This brief covers 6 films with (0001) faces. Their surface energy, density of states near the Fermi level, mean nearest-neighbour distance and maximum atomic spin moment were calculated with PBEsol, run in VASP 6.6.1.

```json
[
  {"crystal": "Mn3Ge(0001)", "crystal structure": "P6_3/mmc", "film": "4.1 Å", "surface energy (J/m²)": 2.0, "DOS within 0.2 eV of the Fermi level (states/eV per atom)": 1.024, "mean nearest-neighbour distance (Å)": 2.354, "max. spin moment of an atom (μB)": 0.895},
  {"crystal": "GaCo3(0001)", "crystal structure": "P6_3/mmc", "film": "4.0 Å", "surface energy (J/m²)": 1.9, "DOS within 0.2 eV of the Fermi level (states/eV per atom)": 1.258, "mean nearest-neighbour distance (Å)": 2.399, "max. spin moment of an atom (μB)": 1.561},
  {"crystal": "CoNi2(0001)", "crystal structure": "CdI2 type", "film": "12.0 Å", "surface energy (J/m²)": 2.2, "DOS within 0.2 eV of the Fermi level (states/eV per atom)": 1.288, "mean nearest-neighbour distance (Å)": 2.426, "max. spin moment of an atom (μB)": 1.705},
  {"crystal": "CoNi3(0001)", "crystal structure": "P6_3/mmc", "film": "6.0 Å", "surface energy (J/m²)": 2.3, "DOS within 0.2 eV of the Fermi level (states/eV per atom)": 1.501, "mean nearest-neighbour distance (Å)": 2.416, "max. spin moment of an atom (μB)": 1.860},
  {"crystal": "FeCo2(0001)", "crystal structure": "P-3m1", "film": "6.1 Å", "surface energy (J/m²)": 2.5, "DOS within 0.2 eV of the Fermi level (states/eV per atom)": 1.174, "mean nearest-neighbour distance (Å)": 2.440, "max. spin moment of an atom (μB)": 2.371},
  {"crystal": "Sm(0001)", "crystal structure": "hcp", "film": "5.9 Å", "surface energy (J/m²)": 0.7, "DOS within 0.2 eV of the Fermi level (states/eV per atom)": 9.388, "mean nearest-neighbour distance (Å)": 3.570, "max. spin moment of an atom (μB)": 5.733}
]
```

Where the maximum atomic spin moment is larger, the density of states near the Fermi level is mostly higher too. For FeCo2(0001) and CoNi2(0001) the order is different: FeCo2(0001) has the larger maximum atomic spin moment (2.371 μB versus 1.705 μB), while its density of states near the Fermi level (1.174 states/eV per atom) is lower than that of CoNi2(0001) (1.288 states/eV per atom). Of all the entries, Sm(0001) has the highest density of states near the Fermi level, at 9.388 states/eV per atom. The lowest density of states near the Fermi level, 1.024 states/eV per atom, is found for Mn3Ge(0001).